Band gaps for a set of crystals that contain sulfur

Here we list band gaps for 15 crystals that contain sulfur. The calculations used PBE0 and were run in VASP 6.6.1. Structure relaxation was done with PBEsol prior to the calculations listed here. Mean atomic mass comes from the chemical formula, not from the calculations.

```
crystal         structure  mean atomic mass (u)  band gap (eV)
Na2MgS2             P-4m2                 26.88           4.62
SiS2               P3_221                 30.74           4.12
K2S          antifluorite                 36.75           4.12
Ti2AlTlS6            Pmm2                 51.95           2.55
MgCdSeS              P3m1                 61.94           3.14
MgCd2SeS2            P3m1                 65.37           3.25
Sn2SeS3                C2                 68.76           3.31
Ga2AgAuS4          P222_1                 71.57           2.13
MgCd3Se2S2            R3m                 72.95           2.56
ZnHgSiSe2S2           P-4                 73.73           2.79
ZnAu2GeS4           I-42m                 82.52           1.28
BaS             rock salt                 84.70           3.79
ZnPbSeS               R3m                 95.90           1.03
MgHg4S5             I-4m2                 98.70           1.58
Cd2Hg2SeS3           P3m1                100.14           1.41
```

Among these crystals, the band gap of Na2MgS2 is largest, at 4.62 eV. The band gap of ZnPbSeS is smallest, at 1.03 eV. The table shows a trend. Where the band gap is larger, the mean atomic mass is mostly lower. One exception is BaS. It has a larger band gap than Ti2AlTlS6 (3.79 eV against 2.55 eV), but its mean atomic mass is higher (84.70 u against 51.95 u). Mean band gap: 1.70 eV for the 3 crystals that contain zinc, 3.05 eV for the others.